This table holds 10 crystals of four elements. Each row gives the elastic constant C13, density, transverse speed of sound and shear modulus, calculated with PET-MAD-S 1.6 in UPET 0.3.1.

| crystal | C13 (GPa) | density (g/cm³) | transverse speed of sound (km/s) | shear modulus (GPa) |
|---|---|---|---|---|
| K6NbPSe8 (R3) | 11.2 | 3.22 | 1.23 | 4.9 |
| Li2AlInTe4 (I-4) | 22.7 | 4.38 | 1.70 | 12.6 |
| In8Sb3As2P3 (P3m1) | 31.3 | 5.34 | 2.14 | 24.5 |
| Al2GaIn2As5 (R3m) | 32.9 | 4.82 | 2.60 | 32.9 |
| Mg2InAgSe4 (I-42m) | 41.5 | 4.50 | 1.83 | 15.1 |
| GaIn6As5N2 (R3m) | 42.0 | 5.84 | 2.25 | 29.5 |
| Zn3Cd2SeS4 (R3m) | 42.1 | 4.65 | 2.24 | 23.3 |
| Ba2VInO6 (P4/mmm) | 78.9 | 6.55 | 3.70 | 89.6 |
| Ta2VCN2 (P3m1) | 108.2 | 12.17 | 4.16 | 211.0 |
| Y4AlGa3N8 (P-4) | 127.5 | 5.22 | 3.29 | 56.6 |

Y4AlGa3N8 has the highest elastic constant C13 in the table, at 127.5 GPa. K6NbPSe8 has the lowest, at 11.2 GPa. The elastic constant C13 and the transverse speed of sound tend to rise together. A higher elastic constant C13 usually goes with a higher transverse speed of sound.

An exception is Zn3Cd2SeS4 against Al2GaIn2As5: Zn3Cd2SeS4 has the higher elastic constant C13 of the two (42.1 GPa against 32.9 GPa), yet its transverse speed of sound of 2.24 km/s is lower than that of Al2GaIn2As5 (2.60 km/s). The 3 crystals that contain nitrogen have a mean elastic constant C13 of 92.6 GPa. The others have a mean of 37.2 GPa.